# Values of mean nearest-neighbour distance and electron affinity obtained for films with (100) faces

For 7 films with (100) faces, the mean nearest-neighbour distance and electron affinity were calculated with PBEsol using VASP, and the results are given in the following table.

| crystal | crystal structure | film | mean nearest-neighbour distance (Å) | electron affinity (eV) |
|---|---|---|---|---|
| CsAuO(100) | Cmcm | 11.6 Å | 2.2980 | 1.588 |
| Sr4As2O(100) | I4/mmm | 4.8 Å | 2.7110 | 1.978 |
| SrHfO3(100) | I4/mcm | 8.6 Å | 2.1022 | 2.317 |
| In3As2P(100) | Imm2 | 4.3 Å | 2.5307 | 3.620 |
| MgZnCdO3(100) | Imm2 | 5.0 Å | 1.9541 | 4.286 |
| HfGeO4(100) | I-4m2 | 3.8 Å | 1.8639 | 4.589 |
| LiCoPO4(100) | I-4 | 9.5 Å | 1.6460 | 5.280 |

Crystals with a larger electron affinity tended to have a smaller mean nearest-neighbour distance. Compared with CsAuO(100), Sr4As2O(100) had a larger electron affinity, 1.978 eV against 1.588 eV, and yet a larger mean nearest-neighbour distance, 2.7110 Å against 2.2980 Å, contrary to the tendency. Of the crystals in the table, LiCoPO4(100) had the largest electron affinity, at 5.280 eV, and CsAuO(100) the smallest, at 1.588 eV.